# Calculated band gap, density and mean nearest-neighbour distance of crystals of three elements

Values of band gap, density and mean nearest-neighbour distance for 9 crystals of three elements are given below. They were calculated with VASP at the LAK level. Mean atomic masses are given from the formula and are not calculation results.

```
crystal,structure,band gap (eV),density (g/cm³),mean atomic mass (u),mean nearest-neighbour distance (Å)
LuTaO4,P2/c,4.79,9.5,69.99,1.9774
RbMgF3,cubic perovskite,8.37,4.2,33.35,2.1937
NiIrSi4,P4/mmm,0.00,7.0,60.54,2.3796
ZrHfS4,I-4m2,1.12,4.4,66.33,2.5392
NbPO5,C2/c,3.37,3.8,29.12,1.6436
NbIr6Mo,P-6m2,0.00,18.5,167.77,2.7400
MgAgF3,cubic perovskite,2.71,5.2,37.83,2.1186
Ni2Ir3Si10,I4/mmm,0.00,7.4,64.99,2.3959
ZrTiSi4,Amm2,0.00,4.4,41.91,2.5352
```

The mean nearest-neighbour distance and the band gap tend to move in opposite directions in this table. Compare ZrHfS4 with NiIrSi4. The mean nearest-neighbour distance is 2.5392 Å for ZrHfS4 and 2.3796 Å for NiIrSi4. The band gap is 1.12 eV for ZrHfS4 and 0.00 eV for NiIrSi4, so ZrHfS4 has the larger band gap despite its larger mean nearest-neighbour distance. Of the crystals listed, 3 contain silicon. Their mean band gap is 0.00 eV, against 3.39 eV for the others.